For 7 crystals of space group F-43m, band gap and refractive index at 589 nm were calculated with r2SCAN using VASP. The results are listed below.

| crystal | band gap (eV) | refractive index at 589 nm |
|---|---|---|
| Fe2CoSi | 0.0 | 3.82 |
| Fe2CoGe | 0.0 | 3.23 |
| SiSn6O8 | 1.7 | 2.55 |
| SiPb6O8 | 2.6 | 2.36 |
| SiGe6O8 | 2.8 | 2.21 |
| Li2AlRh | 0.0 | 1.75 |
| Li2GaRh | 0.0 | 1.69 |

At the top of the refractive index at 589 nm range is Fe2CoSi with 3.82. At the bottom is Li2GaRh with 1.69. No clear link between refractive index at 589 nm and band gap appears in these data. Refractive index at 589 nm shows no steady trend down the group: SiGe6O8 2.21, SiSn6O8 2.55, SiPb6O8 2.36.